The table lists the shear modulus, mean nearest-neighbour distance, elastic constant C12 and elastic constant C44 of 17 crystals of space group R3m, calculated with MACE-MPA-0+D3(BJ) in MACE.

```
crystal     shear modulus (GPa)  mean nearest-neighbour distance (Å)  C12 (GPa)  C44 (GPa)
YSc2InN4                    123                                 2.30     109.73     116.40
AlGaIn3N5                    52                                 2.01      83.63      43.29
Ga3BP4                       42                                 2.21      69.08      39.08
Ga2AsP                       41                                 2.38      53.99      36.61
BaYbPI                       23                                 3.07      20.25      31.87
Ga4InAs2P3                   35                                 2.41      51.40      30.21
Al5Sb2As3                    29                                 2.49      51.38      26.26
Al2SbAs                      28                                 2.50      48.04      25.16
Sb4Te3S3                     19                                 2.88      24.13      23.54
BiSbTeSe2                    16                                 2.91      28.22      19.31
GaIn4As5                     21                                 2.59      42.68      18.59
MgZn3CdSe5                   19                                 2.49      41.52      14.70
CaMgPI                       22                                 2.78      32.43      14.49
Ga2In2Te3S                   15                                 2.63      20.98      12.79
InSbSe3                      14                                 2.77      41.98      11.79
WS2                          37                                 2.41      56.06       7.86
Zn2PbI6                       8                                 2.97      21.85       7.37
```

Crystals with a higher elastic constant C12 tend to have a higher shear modulus. The trend does not hold for InSbSe3 relative to BaYbPI: elastic constant C12 41.98 GPa against 20.25 GPa, shear modulus 14 GPa against 23 GPa. The crystal with the higher elastic constant C12 thus has the lower shear modulus. Of the crystals listed, YSc2InN4 has the highest shear modulus (123 GPa) and Zn2PbI6 the lowest (8 GPa).